We calculate the basal-plane product of resistivity and mean free path, elastic constant C11 and c-axis Drude plasma energy of 12 crystals that contain ruthenium with PBEsol in the unnamed code, and the table below gives the results.

| crystal | basal-plane product of resistivity and mean free path (×10⁻¹⁶ Ω m²) | C11 (GPa) | c-axis Drude plasma energy (eV) |
|---|---|---|---|
| Ta2AlRu3 (P4/mmm) | 8.70 | 325.8 | 1.46 |
| TiAlRu (I4mm) | 13.59 | 281.0 | 2.92 |
| Ti2AlRu (P4/mmm) | 9.72 | 226.4 | 3.00 |
| TiAgRu2 (I-4m2) | 9.79 | 283.6 | 3.11 |
| NbRu2 (I4/mmm) | 6.76 | 502.0 | 3.92 |
| Ta2NbRu3 (P4/mmm) | 10.36 | 383.9 | 4.10 |
| Al3Rh2Ru (P4/mmm) | 14.12 | 376.5 | 4.58 |
| CuAgIrRu (P3m1) | 5.91 | 423.8 | 5.02 |
| AgRhRu2 (P3m1) | 4.78 | 464.3 | 5.10 |
| Nb2Ru (I4/mmm) | 7.69 | 299.8 | 5.28 |
| Co2RuMo (P4/mmm) | 10.22 | 458.4 | 5.83 |
| PtRhRu2 (P4mm) | 3.94 | 618.6 | 6.93 |

PtRhRu2 has the highest elastic constant C11 in the table, 618.6 GPa, and Ti2AlRu has the lowest elastic constant C11, 226.4 GPa. In most cases, a higher c-axis Drude plasma energy goes with a higher elastic constant C11. The tendency does not hold for Nb2Ru and NbRu2. Although Nb2Ru has the higher c-axis Drude plasma energy of the two, 5.28 eV against 3.92 eV, its elastic constant C11 of 299.8 GPa is lower than the 502.0 GPa of NbRu2. The 3 crystals that contain titanium have a mean elastic constant C11 of 263.7 GPa, the others one of 428.1 GPa.